**Point defects in crystals that contain phosphorus compared by maximum shift of a host atom and defect formation energy**

This table holds 10 point defects in crystals that contain phosphorus. Each row gives the maximum shift of a host atom and defect formation energy, calculated with PBEsol in VASP.

| crystal | crystal structure | defect | max. shift of a host atom (Å) | defect formation energy (eV) |
|---|---|---|---|---|
| AlGa7As6P2 | R3 | Al-on-Ga antisite (site 2 of 3), cell of 32 atoms | 0.01 | -0.3 |
| AlGa2As2P | Pm | As-on-P antisite (next to 3 Al and 1 Ga), cell of 24 atoms | 0.06 | 0.3 |
| AlGaIn2P4 | P3m1 | Al interstitial, cell of 33 atoms | 0.07 | 2.1 |
| AlBP2 | R3m | Li interstitial, cell of 29 atoms | 0.09 | 0.4 |
| MoP | NiAs type | Mo vacancy, +1% biaxial strain in the (0001) plane, cell of 35 atoms | 0.09 | 0.5 |
| Al4Ga2As5P | P3m1 | As-on-Ga antisite (site 1 of 2), cell of 36 atoms | 0.20 | 2.0 |
| In3As2P | I-4m2 | As vacancy, −1.5% biaxial strain in the (001) plane, cell of 29 atoms | 0.48 | 2.2 |
| LiYAgP2 | Pmmm | N interstitial, cell of 31 atoms | 0.52 | 0.9 |
| MgCd2AsP | P3m1 | Cd interstitial, cell of 31 atoms | 0.70 | 2.1 |
| AlInSbP | P3m1 | P vacancy, cell of 35 atoms | 0.74 | 2.3 |

The P vacancy in AlInSbP has the largest maximum shift of a host atom in the table, at 0.74 Å. The Al-on-Ga antisite in AlGa7As6P2 has the smallest, at 0.01 Å. Crystals with a higher defect formation energy mostly have a larger maximum shift of a host atom as well. An exception is the Al interstitial in AlGaIn2P4 against the N interstitial in LiYAgP2: the Al interstitial in AlGaIn2P4 has the higher defect formation energy of the two (2.1 eV against 0.9 eV), yet its maximum shift of a host atom of 0.07 Å is smaller than that of the N interstitial in LiYAgP2 (0.52 Å). Here the defects are neutral. We give their energies for atoms exchanged with the pure elements.